**Comparing volume per atom and density in crystals of space group Immm**

We calculated the volume per atom and density of 12 crystals of space group Immm with PBE, using CP2K 2026.2. The results are shown in the table below. The mean atomic mass is given for reference. It follows from the formula and is not something the calculations produce.

```
crystal    mean atomic mass (u)  volume per atom (Å³)  density (g/cm³)
Ti2NbN3                      38                  10.0            6.379
TaNbAl2O8                    38                  10.6            5.971
Zr2Ti3N5                     40                  10.7            6.171
Zr2NbO6                      41                  10.9            6.267
TiIr2WO8                     62                  11.0            9.354
HfTa2C3                      96                  11.4           13.963
HfTa3O8                      71                  12.0            9.790
Pt2Mo                       162                  15.5           17.375
ZrTaSi2                      82                  17.0            8.014
LaSc2S3                      54                  20.4            4.407
Cd7Se5S2                     89                  23.2            6.380
Pb3SeS2                     127                  28.1            7.544
```

The mean atomic mass and the volume per atom tend to go together here. In most cases, a crystal whose mean atomic mass is higher also has a volume per atom that is larger, although there can be exceptions. We can see an exception when we compare HfTa2C3 with LaSc2S3. HfTa2C3 has the higher mean atomic mass (96 u against 54 u), and yet its volume per atom of 11.4 Å³ is smaller than the 20.4 Å³ of LaSc2S3. Of all the crystals in the table, Pb3SeS2 has the largest volume per atom, at 28.1 Å³, and Ti2NbN3 has the smallest volume per atom, at 10.0 Å³.